# Calculated formation energy and volume per atom of crystals of space group R3m that contain tin

The following table holds 10 crystals of space group R3m that contain tin. For each of them the formation energy and volume per atom were calculated with PBEsol, and the program used was VASP.

```
crystal     formation energy (eV/atom)  volume per atom (Å³)
Cu2AgSn                         0.0647                 15.45
NbSn2B                          0.1396                 18.56
Si2Ge2Sn                        0.1030                 24.09
SiGe5Sn2                        0.0617                 25.20
Ge11Sn3                         0.0434                 25.29
Sn6BiAs                         0.0027                 27.34
Ge4Sn2Pb3C                      0.4877                 27.70
SnPbTeSe                       −0.4046                 29.72
PdSnSb2                        −0.0129                 29.92
CdSnPbTe4                      −0.2073                 30.27
```

On the whole, the formation energy is lower where the volume per atom is larger, although this is a tendency and not a strict rule. Ge4Sn2Pb3C and Cu2AgSn go against this. Although Ge4Sn2Pb3C has the larger volume per atom of the two (27.70 Å³ and 15.45 Å³), its formation energy of 0.4877 eV/atom is higher than the 0.0647 eV/atom of Cu2AgSn.